**Table of density and volume per atom for crystals of space group P4_2/m**

This table holds calculated density and volume per atom for 6 crystals of space group P4_2/m. The method is PBE, and the program is the unnamed code. Mean atomic mass is given for reference. It is determined by the formula, not computed.

| crystal | density (g/cm³) | mean atomic mass (u) | volume per atom (Å³) |
|---|---|---|---|
| AlH2 | 1.3 | 10 | 12.10 |
| B | 2.6 | 11 | 6.89 |
| P | 2.5 | 31 | 20.51 |
| Ge | 5.5 | 73 | 22.06 |
| Pd3PtSe4 | 8.4 | 104 | 20.55 |
| PdPtSe2 | 9.3 | 115 | 20.58 |

The volume per atom ranges from 6.89 Å³ for B up to 22.06 Å³ for Ge. Crystals with a larger volume per atom mostly have a higher mean atomic mass too.

B and AlH2 are one counterexample. The volume per atom of AlH2 (12.10 Å³) is larger than that of B (6.89 Å³), but the mean atomic mass of AlH2 (10 u) is lower than that of B (11 u). Same volume per atom within a small margin, 20.51 Å³ for P and 20.55 Å³ for Pd3PtSe4, but a clear gap in mean atomic mass: 31 u and 104 u.

Volumes from PBE are usually slightly larger than measured ones, which makes the densities slightly too low.